**Computed values of distance to the site's neighbours, change in volume per atom and substitution energy for nitrogen-doped crystals that contain hydrogen**

Listed below are the distance to the site's neighbours, change in volume per atom and substitution energy of 6 nitrogen-doped crystals that contain hydrogen. None of the values is taken from experiment: each was calculated with PBEsol, with VASP used for the runs.

```
crystal   crystal structure                     defect  mean distance to neighbours (Å)  change in volume (%)  substitution energy (eV)
RbNaH2O2                 Pm  N-doped, cell of 36 atoms                           1.0431                 0.512                      4.91
ZrGaH3                 Cmcm  N-doped, cell of 30 atoms                           2.2602                 5.354                      1.07
LiHC2O2                 P-1  N-doped, cell of 36 atoms                           1.0255                 0.053                     -0.57
TiH2               fluorite  N-doped, cell of 24 atoms                           1.9009                 3.715                     -0.97
Hf2HC                  R-3m  N-doped, cell of 28 atoms                           2.2196                -0.794                     -1.87
Y2H2C                 P-3m1  N-doped, cell of 30 atoms                           2.4705                -1.529                     -3.33
```

The highest substitution energy in the table is found for N-doped RbNaH2O2, at 4.91 eV, and the lowest substitution energy for N-doped Y2H2C, at -3.33 eV. If the crystals are compared pairwise, the one with the higher substitution energy mostly also has the larger change in volume per atom.

If N-doped RbNaH2O2 is compared with N-doped ZrGaH3, the tendency is seen to be reversed. The substitution energy of N-doped RbNaH2O2 (4.91 eV) is higher than that of N-doped ZrGaH3 (1.07 eV), whereas its change in volume per atom (0.512 %) is smaller than that of N-doped ZrGaH3 (5.354 %). Averaged over the 3 crystals that contain carbon, the substitution energy comes to -1.92 eV, against 1.67 eV for the crystals that do not. All defects are taken as neutral. Their energies refer to atoms exchanged with the pure elements.